The table lists minimum direct gap and shear modulus for 7 crystals of three elements. All values were calculated with LDA in SIESTA.

```json
[
  {"crystal": "Mg3Te2Se", "structure": "P3m1", "minimum direct gap (eV)": 1.893, "shear modulus (GPa)": 13.39},
  {"crystal": "RbLiSe", "structure": "P4/nmm", "minimum direct gap (eV)": 2.507, "shear modulus (GPa)": 14.19},
  {"crystal": "GaAgTe2", "structure": "I-42d", "minimum direct gap (eV)": 0.273, "shear modulus (GPa)": 18.86},
  {"crystal": "AlBP2", "structure": "P-4m2", "minimum direct gap (eV)": 0.626, "shear modulus (GPa)": 76.96},
  {"crystal": "NbFeSb", "structure": "half-Heusler", "minimum direct gap (eV)": 1.163, "shear modulus (GPa)": 93.42},
  {"crystal": "TaFeSb", "structure": "half-Heusler", "minimum direct gap (eV)": 1.474, "shear modulus (GPa)": 100.36},
  {"crystal": "Sc2GaN3", "structure": "P-3m1", "minimum direct gap (eV)": 1.929, "shear modulus (GPa)": 127.19}
]
```

At the top for shear modulus stands Sc2GaN3, with 127.19 GPa. At the bottom stands Mg3Te2Se, with 13.39 GPa. Here the minimum direct gap of a crystal does not help to predict its shear modulus. Mg3Te2Se and Sc2GaN3 match in minimum direct gap (1.893 eV, 1.929 eV) but not in shear modulus (13.39 GPa, 127.19 GPa).